**Table of formation energy, mean nearest-neighbour distance and density: crystals that contain copper**

This table holds calculated formation energy, mean nearest-neighbour distance and density for 12 crystals that contain copper. The calculations were done in the unnamed plane-wave code at the PBE level. The mean atomic mass is given by the formula of each crystal and was not computed. Calculations of this kind do not show whether all of these crystals can be made, and some of them exist only on paper.

| crystal | formation energy (eV/atom) | mean nearest-neighbour distance (Å) | density (g/cm³) | mean atomic mass (u) |
|---|---|---|---|---|
| Al5NiCu4 (C2/m) | -0.30 | 2.454 | 5.369 | 44.78 |
| ZnCdCu2F8 (Cmme) | -1.83 | 1.978 | 5.243 | 38.07 |
| NiCu3Ir4 (P2) | 0.11 | 2.583 | 15.885 | 127.28 |
| GaCuO2 (P6_3/mmc) | -1.30 | 1.905 | 6.032 | 41.32 |
| InCu (CsCl type) | 0.15 | 2.853 | 8.281 | 89.18 |
| NiCu11 (P-6m2) | 0.02 | 2.552 | 8.841 | 63.14 |
| GaCuO2 (R3m) | -1.03 | 1.923 | 5.479 | 41.32 |
| Cu2HgSnS4 (Pmn2_1) | -0.30 | 2.373 | 5.421 | 71.83 |
| CuBiH4 (Cmmm) | 0.51 | 1.777 | 6.623 | 46.09 |
| Al2CuMo2 (I4mm) | -0.03 | 2.671 | 7.013 | 61.88 |
| SrCa2Cu3O6 (Cmmm) | -1.74 | 2.097 | 5.013 | 37.87 |
| MgCuO2 (Cm) | -1.46 | 1.965 | 4.138 | 29.96 |

On the whole, a higher formation energy goes together with a higher mean atomic mass in this table. The tendency does not hold for CuBiH4 and Cu2HgSnS4. With 0.51 eV/atom against -0.30 eV/atom, CuBiH4 has the higher formation energy, but with 46.09 u against 71.83 u, its mean atomic mass is lower. The 4 crystals that contain oxygen have a mean formation energy of -1.38 eV/atom. For the others, the mean is -0.21 eV/atom. No crystal in the table exceeds the formation energy of CuBiH4, which is 0.51 eV/atom, and none falls below that of ZnCdCu2F8, which is -1.83 eV/atom.